**Calculated values of distance to the site's neighbours, maximum gap near the Fermi level and change in volume per atom for point defects in crystals that contain gallium**

The following table gives calculated values of the distance to the site's neighbours, maximum gap near the Fermi level and change in volume per atom for 10 point defects in crystals that contain gallium. All calculations were carried out with PBEsol in the unnamed plane-wave code.

| crystal | crystal structure | defect | mean distance to neighbours (Å) | max. gap near the Fermi level (eV) | change in volume (%) |
|---|---|---|---|---|---|
| GaCuTe2 | I-42d | 10% Ge | 2.742 | 0.21 | 0.7 |
| Ga3In4AsP6 | Cm | Si-doped, cell of 28 atoms | 2.478 | 0.73 | 0.5 |
| Al2GaInSbAs3 | P1 | 25% Ge | 2.466 | 0.27 | −1.4 |
| Ga3InO6 | Cm | 11.1% Si | 1.838 | 1.56 | −1.0 |
| Al7GaP8 | Pm | As-doped, cell of 32 atoms | 2.436 | 1.64 | 0.7 |
| YGaO3 | Pnma | S-doped, cell of 40 atoms | 2.402 | 3.31 | 3.3 |
| Sc2AlGaO6 | Cm | 12.5% Mg | 1.955 | 2.87 | −0.4 |
| ZnGaNO | Pca2_1 | Se-doped, cell of 32 atoms | 2.372 | 1.07 | 5.5 |
| GaP | zinc blende | 6.25% Se | 2.578 | 0.47 | 1.6 |
| Al6GaP7 | Cm | Ti-doped, cell of 42 atoms | 2.408 | 1.19 | 0.4 |

The maximum gap near the Fermi level ranged from 0.21 eV for GaCuTe2 with 10% Ge to 3.31 eV for S-doped YGaO3. In most cases, a crystal with a larger maximum gap near the Fermi level than another had a smaller distance to the site's neighbours. One exception was As-doped Al7GaP8: its maximum gap near the Fermi level was larger than that of Se-doped ZnGaNO (1.64 eV against 1.07 eV), yet its distance to the site's neighbours, 2.436 Å, was larger than the 2.372 Å of Se-doped ZnGaNO. Averaged over the 4 crystals that contain oxygen, the maximum gap near the Fermi level came to 2.20 eV, against 0.75 eV for the remaining crystals.